## Calculated gap between filled and empty levels, maximum atomic spin moment and defect formation energy of point defects in crystals that contain aluminium

In this example, 13 point defects in crystals that contain aluminium are compared. Their gap between filled and empty levels, maximum atomic spin moment and defect formation energy were calculated with r2SCAN, using VASP.

| crystal | crystal structure | defect | gap between filled and empty levels (eV) | max. spin moment of an atom (μB) | defect formation energy (eV) |
|---|---|---|---|---|---|
| ScAlO3 | R3c | H interstitial, cell of 71 atoms | 0.000 | 0.12 | 3.64 |
| TaNb3Al4O16 | Immm | Al vacancy (site 2 of 2), cell of 23 atoms | 0.000 | 0.47 | 13.09 |
| AlGaAsP | P3m1 | As interstitial, cell of 37 atoms | 0.043 | 0.22 | 3.31 |
| Y2ScAlO6 | R3 | Y vacancy (site 2 of 2), cell of 39 atoms | 0.046 | 0.57 | 13.35 |
| AlP | wurtzite | Al-on-P antisite, cell of 36 atoms | 0.136 | 0.18 | 6.27 |
| Al4GaP5 | Imm2 | P vacancy (next to 3 Al and 1 Ga), cell of 29 atoms | 0.168 | 0.13 | 4.51 |
| Al6GaP7 | Cm | Al vacancy (site 5 of 6), cell of 41 atoms | 0.330 | 0.31 | 5.41 |
| Sc3AlIn2N6 | P31m | Sc vacancy, cell of 35 atoms | 0.344 | 0.54 | 10.28 |
| GaAlN2 | Cm | Ga vacancy (site 1 of 3), cell of 35 atoms | 0.449 | 0.49 | 7.44 |
| AlGa2N3 | Imm2 | Ga vacancy, cell of 29 atoms | 0.556 | 0.49 | 7.36 |
| ScAlN2 | Pna2_1 | Al vacancy, cell of 31 atoms | 0.604 | 0.49 | 9.53 |
| ScAl2N3 | Cm | N vacancy (site 1 of 6), cell of 35 atoms | 0.823 | 0.15 | 4.59 |
| Al3BN4 | Cmc2_1 | Al interstitial, cell of 33 atoms | 0.879 | 0.31 | 5.92 |

Of all crystals in the table, the Y vacancy in Y2ScAlO6 has the largest maximum atomic spin moment, 0.57 μB, while the H interstitial in ScAlO3 has the smallest maximum atomic spin moment, 0.12 μB. In general, the maximum atomic spin moment tends to be larger where the defect formation energy is higher. This is a tendency, not a strict rule. The trend does not hold everywhere. Compared with the Ga vacancy in GaAlN2, the Al vacancy in TaNb3Al4O16 has a higher defect formation energy (13.09 eV against 7.44 eV), but its maximum atomic spin moment is smaller (0.47 μB against 0.49 μB).

All defects considered here are neutral. Their energies refer to atoms exchanged with the pure elements.